Formation energy and volume per atom of crystals that contain silicon

We calculated the formation energy and volume per atom of 12 crystals that contain silicon at the PET-OMAD-S level with UPET 0.3.1. The values are listed in the table below.

| crystal | structure | formation energy (eV/atom) | volume per atom (Å³) |
|---|---|---|---|
| ZrHf2MoSi8 | C222 | −0.600 | 15.20 |
| Ru2SiGe | P3m1 | −0.506 | 12.89 |
| TaSiGe | I4mm | −0.352 | 15.15 |
| LiAlSi | P4/nmm | −0.157 | 17.38 |
| HfTi2SiC4 | P3m1 | −0.121 | 12.87 |
| ZrSi2Ge3 | Cm | −0.035 | 20.05 |
| SiGe7 | R3 | 0.114 | 20.42 |
| Si2Sn | I-4m2 | 0.130 | 24.37 |
| Si3Sn7 | Imm2 | 0.157 | 23.88 |
| ZrSi3SnC3 | P3m1 | 0.272 | 14.32 |
| Si2Sn | I4/mmm | 0.307 | 18.80 |
| SiPbC2 | P3m1 | 0.857 | 14.02 |

No clear relation between the volume per atom and the formation energy is apparent in this table. Across the table, the volume per atom is largest for Si2Sn (I-4m2) (24.37 Å³) and smallest for HfTi2SiC4 (12.87 Å³). The mean volume per atom is 13.74 Å³ for the 3 crystals that contain carbon and 18.68 Å³ for those that do not.